Lattice parameter a and lattice parameter b of crystals of space group P2/m that contain nitrogen

This table holds the lattice parameter a and lattice parameter b that I calculated for 7 crystals of space group P2/m that contain nitrogen. The calculations were done with PBEsol in VASP.

```
crystal	a (Å)	b (Å)
Zr7HfN8	5.57	3.22
Zr2HfTiN4	5.45	3.16
ScAl2In3N6	5.45	3.15
ZrNb7N8	5.40	3.11
HfNb7N8	5.40	3.10
TiNb7N8	5.34	3.07
HfTi7N8	5.20	3.00
```

On the whole, a larger lattice parameter b goes with a larger lattice parameter a in this table. Of all the crystals, Zr7HfN8 has the largest lattice parameter a, at 5.57 Å, and HfTi7N8 has the smallest, at 5.20 Å. I separated the 3 crystals that contain zirconium from the rest. Their mean lattice parameter a is 5.47 Å, that of the rest 5.35 Å.